### Silicon-doped crystals: calculated maximum atomic spin moment and maximum gap near the Fermi level

We have now completed PBEsol calculations in GPAW 26.7.0 for 8 silicon-doped crystals, and the table below gives the resulting maximum atomic spin moment and maximum gap near the Fermi level for each of them.

| crystal | crystal structure | defect | max. spin moment of an atom (μB) | max. gap near the Fermi level (eV) |
|---|---|---|---|---|
| NaAsF6 | R-3 | Si-doped, cell of 32 atoms | 0.13 | 5.2 |
| BN | Cmc2_1 | Si-doped, +1% biaxial strain in the (11-20) plane, cell of 32 atoms | 0.19 | 2.8 |
| AlBN2 | Pmc2_1 | Si-doped, cell of 32 atoms | 0.10 | 2.4 |
| AlGaTe2 | – | Si-doped, sheet, cell of 36 atoms | 0.06 | 1.6 |
| La2O3 | P-3m1 | Si-doped, cell of 30 atoms | 0.44 | 1.0 |
| Ag3AsS3 | R3c | Si-doped, cell of 28 atoms | 0.11 | 0.6 |
| K4HgAsP | R3m | Si-doped, cell of 28 atoms | 0.16 | 0.4 |
| BSb | – | Si-doped, sheet, cell of 32 atoms | 0.11 | 0.3 |

The maximum gap near the Fermi level ranges from 0.3 eV for Si-doped BSb up to 5.2 eV for Si-doped NaAsF6. The maximum atomic spin moment and the maximum gap near the Fermi level do not appear to be connected in any clear way for these crystals.